## Results for crystals of space group P-42_1m that contain oxygen: band gaps

The table lists band gaps for 10 crystals of space group P-42_1m that contain oxygen, calculated with PBE in SIESTA 5.4.2. The crystal structures used here had been relaxed beforehand with PBEsol. The mean atomic mass in the table comes from the formula of each crystal rather than from the calculations.

| crystal | mean atomic mass (u) | band gap (eV) |
|---|---|---|
| MgTaNbO6 | 43.8 | 2.36 |
| TiTaO4 | 48.8 | 0.00 |
| VAlO4 | 23.7 | 0.94 |
| TaNbO4 | 56.3 | 0.00 |
| HfVO4 | 48.9 | 0.00 |
| TaMoO4 | 56.8 | 0.00 |
| HfTiO4 | 48.4 | 2.35 |
| SiGeO4 | 27.5 | 2.81 |
| TaVO4 | 49.3 | 0.00 |
| CrWO4 | 50.0 | 0.16 |

In most pairs of crystals, the one with the higher mean atomic mass has the smaller band gap. A departure from this pattern is seen for CrWO4 and TiTaO4. Their mean atomic masses are 50.0 u and 48.8 u, so CrWO4 has the higher mean atomic mass, but the band gaps are 0.16 eV and 0.00 eV, so the band gap of CrWO4 is larger. TiTaO4 and HfTiO4 have nearly the same mean atomic mass (48.8 u and 48.4 u), yet their band gaps differ clearly: 0.00 eV and 2.35 eV.